Below are 16 crystals that contain aluminium with their shear modulus, density, mean nearest-neighbour distance and elastic constant C12. Each value was computed in SevenNet at the SevenNet-l3i5 level.

```json
[
  {"crystal": "Ta2AlRu3 (P4/mmm)", "shear modulus (GPa)": 30.7, "density (g/cm³)": 12.562, "mean nearest-neighbour distance (Å)": 2.6885, "C12 (GPa)": 228.2},
  {"crystal": "TiAlCuPt (P4mm)", "shear modulus (GPa)": 23.4, "density (g/cm³)": 9.395, "mean nearest-neighbour distance (Å)": 2.6499, "C12 (GPa)": 128.2},
  {"crystal": "AlInMo6 (Pm-3)", "shear modulus (GPa)": 70.2, "density (g/cm³)": 9.276, "mean nearest-neighbour distance (Å)": 2.5328, "C12 (GPa)": 181.1},
  {"crystal": "ZnAlCu12Bi2 (P-6m2)", "shear modulus (GPa)": 18.9, "density (g/cm³)": 9.151, "mean nearest-neighbour distance (Å)": 2.5888, "C12 (GPa)": 75.3},
  {"crystal": "AlRh (CsCl type)", "shear modulus (GPa)": 48.4, "density (g/cm³)": 7.943, "mean nearest-neighbour distance (Å)": 2.6030, "C12 (GPa)": 187.2},
  {"crystal": "Al2Co3Ni3 (P-6m2)", "shear modulus (GPa)": 53.2, "density (g/cm³)": 7.436, "mean nearest-neighbour distance (Å)": 2.4985, "C12 (GPa)": 176.3},
  {"crystal": "Al2NiRu (P4/mmm)", "shear modulus (GPa)": 41.3, "density (g/cm³)": 6.791, "mean nearest-neighbour distance (Å)": 2.5647, "C12 (GPa)": 140.7},
  {"crystal": "LuAl3O6 (R3)", "shear modulus (GPa)": 101.2, "density (g/cm³)": 5.999, "mean nearest-neighbour distance (Å)": 1.9123, "C12 (GPa)": 157.6},
  {"crystal": "Ti3Al2Mo3C4 (P-3m1)", "shear modulus (GPa)": 79.3, "density (g/cm³)": 5.779, "mean nearest-neighbour distance (Å)": 2.2354, "C12 (GPa)": 114.5},
  {"crystal": "ScHf3Al12 (P4mm)", "shear modulus (GPa)": 31.9, "density (g/cm³)": 5.423, "mean nearest-neighbour distance (Å)": 2.8398, "C12 (GPa)": 92.3},
  {"crystal": "AlGaO3 (R-3)", "shear modulus (GPa)": 104.8, "density (g/cm³)": 5.119, "mean nearest-neighbour distance (Å)": 1.8993, "C12 (GPa)": 155.1},
  {"crystal": "Al4CuRh (I422)", "shear modulus (GPa)": 21.6, "density (g/cm³)": 5.002, "mean nearest-neighbour distance (Å)": 2.5644, "C12 (GPa)": 125.5},
  {"crystal": "Al3Te2S (P-3m1)", "shear modulus (GPa)": 29.8, "density (g/cm³)": 4.673, "mean nearest-neighbour distance (Å)": 2.7526, "C12 (GPa)": 32.5},
  {"crystal": "ZrAl3 (Cu3Au type)", "shear modulus (GPa)": 27.1, "density (g/cm³)": 4.127, "mean nearest-neighbour distance (Å)": 2.9042, "C12 (GPa)": 84.1},
  {"crystal": "TiAlAs2 (P-4m2)", "shear modulus (GPa)": 13.0, "density (g/cm³)": 3.835, "mean nearest-neighbour distance (Å)": 2.5002, "C12 (GPa)": 51.2},
  {"crystal": "Al4Sb2AsP (R3m)", "shear modulus (GPa)": 25.6, "density (g/cm³)": 3.646, "mean nearest-neighbour distance (Å)": 2.5257, "C12 (GPa)": 36.2}
]
```

- The elastic constant C12 spans from 32.5 GPa for Al3Te2S to 228.2 GPa for Ta2AlRu3.
- In most cases, where the density is higher, the elastic constant C12 is higher.
- The trend fails for ZnAlCu12Bi2 against AlGaO3. Density: 9.151 g/cm³ and 5.119 g/cm³. Elastic constant C12: 75.3 GPa and 155.1 GPa. The elastic constant C12 of ZnAlCu12Bi2 is lower despite the higher density.
- AlInMo6 and ZnAlCu12Bi2 nearly match in density (9.276 g/cm³, 9.151 g/cm³). In elastic constant C12 they are well apart (181.1 GPa, 75.3 GPa).